This table contains minimum optical phonon frequency and Young's modulus of 10 crystals that contain gallium. The values come from MACE-MPA-0 calculations run in MACE.

| crystal | structure | min. optical phonon at Γ (cm⁻¹) | Young's modulus (GPa) |
|---|---|---|---|
| LiGaC | P6_3/mmc | −88.2 | 58.70 |
| GaFe3C | Pm-3m | 138.6 | 273.09 |
| Li2AlGaO4 | C2/m | 219.8 | 226.87 |
| YSc2Ga2N5 | R-3m | 71.3 | 214.99 |
| ScTaGa2 | Pmmm | 66.1 | 154.72 |
| GaInBiP | P3m1 | 45.9 | 29.75 |
| Nb3Ga2Fe3C2 | P-4m2 | 78.9 | 189.24 |
| LaGaGe | P-6m2 | −76.9 | 106.31 |
| Ga2InAsN2 | P3m1 | 67.5 | 99.01 |
| ZnGaIn3CdO8 | R3m | 78.8 | 131.36 |

A higher Young's modulus mostly goes with a higher minimum optical phonon frequency in this table. The tendency does not hold for LiGaC compared with GaInBiP. With Young's modulus values of 58.70 GPa and 29.75 GPa, their minimum optical phonon frequencies are −88.2 cm⁻¹ and 45.9 cm⁻¹, so the minimum optical phonon frequency of LiGaC is lower. The mean Young's modulus is 86.71 GPa among the 3 crystals that contain indium and 174.85 GPa among the rest. The Young's modulus ranges from 29.75 GPa for GaInBiP to 273.09 GPa for GaFe3C. In the phonon table, negative frequencies stand for imaginary ones. An imaginary frequency means that the structure is not stable in this form.